The defect formation energy and density of states near the Fermi level in the following table were computed in VASP with r2SCAN+D3(BJ), for 6 point defects in crystals that contain palladium.

```
crystal     crystal structure                                               defect  defect formation energy (eV)  DOS within 0.4 eV of the Fermi level (states/eV per atom)
Nb2PdS3O3                  Cm                     O interstitial, cell of 28 atoms                        -0.767                                                      0.106
PdF5                     C2/c            F vacancy (site 3 of 3), cell of 35 atoms                        -0.164                                                      0.808
TaNbPdS6                   Cm            S vacancy (site 1 of 6), cell of 26 atoms                         2.809                                                      0.252
Ta2PdSe3S3                 Cm  Ta vacancy (next to 3 S and 4 Se), cell of 26 atoms                         6.242                                                      0.194
PdPt5Se12                C2/m                    Pt interstitial, cell of 37 atoms                         1.580                                                      0.309
PdBi2                  I4/mmm                         Bi vacancy, cell of 26 atoms                         0.205                                                      0.354
```

The defect formation energy ranges from -0.767 eV for the O interstitial in Nb2PdS3O3 to 6.242 eV for the Ta vacancy in Ta2PdSe3S3. The density of states near the Fermi level does not follow the defect formation energy in any obvious pattern here. For the 3 crystals that contain sulfur, the average defect formation energy is 2.761 eV. For all the others it is 0.540 eV.

The defects are neutral, and their energies are for atoms exchanged with the pure elements.